### Calculated mean nearest-neighbour distance and surface energy for films with (11-20) faces

Calculations with PET-OMat-S in UPET 0.3.1 were carried out for 12 films with (11-20) faces, and the resulting mean nearest-neighbour distance and surface energy are tabulated below.

| crystal | crystal structure | film | mean nearest-neighbour distance (Å) | surface energy (J/m²) |
|---|---|---|---|---|
| Si3C(11-20) | R3m | 6.6 Å | 1.986 | 0.92 |
| BeGeAs2(11-20) | R3m | 5.8 Å | 2.292 | 0.72 |
| AuPdSn2(11-20) | P-3m1 | 8.5 Å | 2.738 | 0.64 |
| Al3Ni(11-20) | R-3m | 8.5 Å | 2.500 | 1.22 |
| VCoNiSi3(11-20) | R3m | 3.8 Å | 2.266 | 1.88 |
| GePb3C2(11-20) | P3m1 | 4.0 Å | 2.298 | 0.51 |
| Al4C3(11-20) | R-3m | 8.3 Å | 1.964 | 1.86 |
| CoNiPd(11-20) | P3m1 | 6.5 Å | 2.434 | 1.85 |
| IrRu(11-20) | WC type | 9.5 Å | 2.614 | 3.11 |
| TaSi2C3(11-20) | P3m1 | 8.5 Å | 1.806 | 1.17 |
| TaAl(11-20) | R-3m | 4.4 Å | 2.711 | 1.71 |
| Cd2TeSe(11-20) | R3m | 6.7 Å | 2.687 | 0.23 |

The surface energy ranges from 0.23 J/m² for Cd2TeSe(11-20) to 3.11 J/m² for IrRu(11-20). The surface energy and the mean nearest-neighbour distance do not appear to be related in any clear way here. Al4C3(11-20) and CoNiPd(11-20) have nearly the same surface energy (1.86 J/m² and 1.85 J/m²), but their mean nearest-neighbour distance differs clearly (1.964 Å and 2.434 Å).